# Density of states near the Fermi level and work function calculated for sheets that contain tellurium

The values in the table were obtained from PBE calculations in SIESTA 5.4.2 and cover the density of states near the Fermi level and work function of 7 sheets that contain tellurium. All structures used here had first been relaxed with PBE+D3(BJ).

\begin{tabular}{lrrr}
\hline
crystal & form & DOS within 0.2 eV of the Fermi level (states/eV per atom) & work function (eV) \\
\hline
LaYTe6 & single layer & 0.24 & 5.0 \\
WMoTe4 & 2 layers & 0.24 & 4.3 \\
CrMoGe2Te6 & 2 layers & 0.27 & 4.8 \\
ZrTe2 & 2 layers & 0.31 & 4.8 \\
In2Te3 & single layer & 0.39 & 5.3 \\
ZrHfNbTe6 & 2 layers & 0.52 & 4.6 \\
NbWTe4 & 2 layers & 0.53 & 4.9 \\
\hline
\end{tabular}

In this table, the density of states near the Fermi level and the work function showed no clear relation.